# Table of formation energy, bulk modulus and shear modulus for crystals of space group Fmmm

This table reports the formation energy, bulk modulus and shear modulus of 6 crystals of space group Fmmm, calculated with PET-OMAD-S using UPET. The mean atomic mass is not a calculated result but follows directly from the chemical formula.

| crystal | formation energy (eV/atom) | bulk modulus (GPa) | mean atomic mass (u) | shear modulus (GPa) |
|---|---|---|---|---|
| NaAuPb | -0.216 | 43.4 | 142 | 10 |
| BaAl2Ga2 | -0.336 | 49.3 | 66 | 25 |
| ZrMoSi | -0.582 | 166.0 | 72 | 94 |
| NbMoSi | -0.490 | 195.6 | 72 | 96 |
| VMo4 | -0.052 | 243.2 | 87 | 85 |
| VW4 | -0.032 | 269.8 | 157 | 107 |

The lowest formation energy is found for ZrMoSi (-0.582 eV/atom), the highest formation energy for VW4 (-0.032 eV/atom). Crystals with a higher formation energy tend to have a higher mean atomic mass as well. One deviation concerns BaAl2Ga2 and ZrMoSi, where the formation energy is higher for BaAl2Ga2 (-0.336 eV/atom, compared with -0.582 eV/atom for ZrMoSi) but the mean atomic mass of BaAl2Ga2 (66 u) is lower than that of ZrMoSi (72 u).